**Computed values for point defects in crystals that contain gold: change in volume per atom and distance to the site's neighbours**

Using the unnamed code with r2SCAN+SOC, the change in volume per atom and distance to the site's neighbours were calculated for 12 point defects in crystals that contain gold, and the results are gathered in the table.

| crystal | crystal structure | defect | change in volume (%) | mean distance to neighbours (Å) |
|---|---|---|---|---|
| Ti3Au | Pm-3n | Pd-doped, cell of 64 atoms | -0.130 | 2.822 |
| La3Au3Bi4 | I-43d | Ge-doped, cell of 40 atoms | -0.800 | 2.660 |
| Ta3Au | Pm-3n | Hf-doped, cell of 32 atoms | 0.495 | 3.050 |
| AuSn | NiAs type | Ta-doped, cell of 32 atoms | -0.862 | 2.740 |
| AuPS4 | I-4 | Hg-doped, cell of 24 atoms | 3.287 | 2.546 |
| Cu3Au | Cu3Au type | Zn-doped, cell of 32 atoms | -0.871 | 2.589 |
| Ca2AuN | Cmcm | 12.5% Ti | -3.421 | 1.862 |
| Nb3Au2 | I4/mmm | Cu-doped, cell of 25 atoms | -1.095 | 2.985 |
| CuAu | P4/mmm | Cd-doped, cell of 32 atoms | 0.446 | 2.769 |
| Au5Sn | R32 | Na-doped, cell of 24 atoms | -0.781 | 2.931 |
| CaAu2Ge2 | I4/mmm | Sb-doped, cell of 25 atoms | 2.460 | 2.829 |
| Au | fcc | Nb-doped, cell of 27 atoms | 0.216 | 2.878 |

Among these crystals, Hf-doped Ta3Au has the largest distance to the site's neighbours at 3.050 Å, while Ca2AuN with 12.5% Ti has the smallest at 1.862 Å. Within this table, the change in volume per atom and the distance to the site's neighbours show no clear relation to each other.